### Results for single layers: ionisation energy, electron affinity and band gap

Below are ionisation energy, electron affinity and band gap for 8 single layers. These are calculated values, obtained with LDA in VASP. The geometries used here come from a prior r2SCAN relaxation.

```
crystal       ionisation energy (eV)  electron affinity (eV)  band gap (eV)
BiSbTe2Se                       5.42                    4.81            0.6
Bi2Sb2Te4SeS                    5.42                    4.79            0.6
CuF2                            7.78                    7.36            0.4
WTe2                            5.03                    4.02            1.0
Ga2SeS                          6.13                    4.18            1.9
WTeSe                           5.13                    3.87            1.3
MoTeSe                          5.32                    4.09            1.2
Ga4TeSeS2                       5.88                    4.19            1.7
```

The highest ionisation energy is found for CuF2, with 7.78 eV. The lowest is found for WTe2, with 5.03 eV. The electron affinity and the ionisation energy tend to increase together in this table. Compare BiSbTe2Se with Ga2SeS. The electron affinity is 4.81 eV for BiSbTe2Se and 4.18 eV for Ga2SeS. The ionisation energy is 5.42 eV for BiSbTe2Se and 6.13 eV for Ga2SeS, so BiSbTe2Se has the lower ionisation energy despite its larger electron affinity.